Calculated density of states near the Fermi level and energy above the bulk for sheets that contain sulfur

For 11 sheets that contain sulfur, we calculated the density of states near the Fermi level and energy above the bulk with LDA, using SIESTA 5.4.2. The results are given below.

| crystal | form | DOS within 0.2 eV of the Fermi level (states/eV per atom) | energy above the bulk (J/m²) |
|---|---|---|---|
| Ta2PdS6 | 2 layers | 0.145 | 0.32 |
| TiS2 | 4 layers | 0.207 | 0.42 |
| Nb2CS2 | 2 layers | 0.269 | 0.33 |
| TaWS4 | 2 layers | 0.313 | 0.39 |
| TaSnS4 | single layer | 0.413 | 0.34 |
| GaIn2S4 | 2 layers | 0.430 | 0.29 |
| Pt2TeS | 2 layers | 0.516 | 0.66 |
| ReMo2SeS5 | 2 layers | 0.517 | 0.39 |
| NbS2 | 3 layers | 0.572 | 0.34 |
| TaPtSeS3 | single layer | 0.632 | 0.37 |
| VS2 | 3 layers | 0.637 | 0.38 |

Across these crystals, the energy above the bulk does not follow the density of states near the Fermi level in any clear way. The energy above the bulk is highest for Pt2TeS (0.66 J/m²) and lowest for GaIn2S4 (0.29 J/m²).